### Calculated mean nearest-neighbour distance, band gap and surface energy of films with (100) faces that contain mercury

The mean nearest-neighbour distance, band gap and surface energy given here for 10 films with (100) faces that contain mercury are calculated values, obtained with r2SCAN in the unnamed plane-wave code.

<table>
<tr><th>crystal</th><th>crystal structure</th><th>film</th><th>mean nearest-neighbour distance (Å)</th><th>band gap (eV)</th><th>surface energy (J/m²)</th></tr>
<tr><td>Mg2Zn2HgSe5(100)</td><td>I-4m2</td><td>4.1 Å</td><td>2.44</td><td>2.2</td><td>0.3</td></tr>
<tr><td>HgSO4(100)</td><td>Pmn2_1</td><td>6.6 Å</td><td>1.61</td><td>2.1</td><td>0.4</td></tr>
<tr><td>CdHgS2(100)</td><td>Pna2_1</td><td>3.6 Å</td><td>2.46</td><td>1.7</td><td>0.3</td></tr>
<tr><td>Mg2Cd2HgTeSe4(100)</td><td>C2</td><td>4.8 Å</td><td>2.53</td><td>1.6</td><td>0.6</td></tr>
<tr><td>ZnHg2TeS2(100)</td><td>Imm2</td><td>6.4 Å</td><td>2.43</td><td>1.5</td><td>0.3</td></tr>
<tr><td>Ag2HgSiTe4(100)</td><td>I-42m</td><td>6.3 Å</td><td>2.57</td><td>1.2</td><td>0.3</td></tr>
<tr><td>ZnHgSe2(100)</td><td>Pna2_1</td><td>10.7 Å</td><td>2.46</td><td>1.2</td><td>0.3</td></tr>
<tr><td>Ag2HgGeSe4(100)</td><td>I-42m</td><td>8.8 Å</td><td>2.45</td><td>0.7</td><td>0.4</td></tr>
<tr><td>KHg2(100)</td><td>Imma</td><td>5.1 Å</td><td>3.23</td><td>0.0</td><td>0.3</td></tr>
<tr><td>Au9HgSn2(100)</td><td>C2</td><td>4.4 Å</td><td>2.71</td><td>0.0</td><td>0.7</td></tr>
</table>

In most cases, the band gap is smaller where the mean nearest-neighbour distance is larger. The tendency is not followed by Mg2Cd2HgTeSe4(100) and Ag2HgGeSe4(100). Although the mean nearest-neighbour distance of Mg2Cd2HgTeSe4(100) is larger (2.53 Å against 2.45 Å), its band gap is larger than that of Ag2HgGeSe4(100) (1.6 eV against 0.7 eV). Mg2Zn2HgSe5(100) and ZnHgSe2(100) have nearly the same mean nearest-neighbour distance (2.44 Å and 2.46 Å), but clearly different values of band gap (2.2 eV and 1.2 eV).